# Density of states near the Fermi level and maximum atomic spin moment of crystals of three elements

The table lists the density of states near the Fermi level and maximum atomic spin moment of 6 crystals of three elements, calculated with HSE06 in the unnamed plane-wave code. The crystal structures come from an earlier relaxation with PBEsol. Unlike the other columns, the mean atomic mass comes from the formula alone, not from the calculations.

| crystal | structure | DOS within 0.2 eV of the Fermi level (states/eV per atom) | mean atomic mass (u) | max. spin moment of an atom (μB) |
|---|---|---|---|---|
| AlCo3Ni4 | P2/m | 0.27 | 54.82 | 2.0 |
| LaMnGe | P4/nmm | 0.37 | 88.83 | 4.0 |
| Ti2Ta3N5 | P-6m2 | 0.14 | 70.86 | 0.6 |
| MnNiGe | P6_3/mmc | 0.26 | 62.09 | 4.0 |
| Gd2BiN | P4/nmm | 0.05 | 134.37 | 7.0 |
| BaMn2In2 | I4/mmm | 0.57 | 95.37 | 4.6 |

The smallest maximum atomic spin moment belongs to Ti2Ta3N5 (0.6 μB), the largest maximum atomic spin moment to Gd2BiN (7.0 μB). When we move to crystals whose maximum atomic spin moment is larger, the mean atomic mass mostly becomes higher too. Compare AlCo3Ni4 with Ti2Ta3N5: the maximum atomic spin moment is 2.0 μB for AlCo3Ni4 and 0.6 μB for Ti2Ta3N5, while the mean atomic mass is 54.82 u and 70.86 u. So the crystal with the larger maximum atomic spin moment here has the lower mean atomic mass.